This page collects calculated volume per atom and density of states near the Fermi level for 11 crystals that contain osmium. The calculations were carried out in Quantum ESPRESSO 7.5 at the PBEsol level.

| crystal | structure | volume per atom (Å³) | DOS within 0.2 eV of the Fermi level (states/eV per atom) |
|---|---|---|---|
| Li2NbOsN6 | R-3 | 11.647 | 0.57 |
| Li2IrOsO6 | R3 | 9.646 | 0.43 |
| FeOs2Sn | Heusler | 14.780 | 0.85 |
| Os2N3F3 | C2 | 12.147 | 0.29 |
| Na2VOsO6 | R-3 | 10.608 | 0.33 |
| Al3Os2 | I4/mmm | 13.604 | 0.40 |
| OsTcO6 | P4/mmm | 12.970 | 0.30 |
| Na2NbOsO6 | R-3 | 11.561 | 0.41 |
| Ba2LiOsO6 | Fm-3m | 13.035 | 0.47 |
| Li2NbOsO6 | R-3 | 10.333 | 0.46 |
| OsRe2B2 | P4/mbm | 10.846 | 0.58 |

In this table, volume per atom and density of states near the Fermi level do not appear to be related in any clear way. For FeOs2Sn, a volume per atom of 14.780 Å³ is calculated, which is the largest in the table. The smallest volume per atom is that of Li2IrOsO6, 9.646 Å³.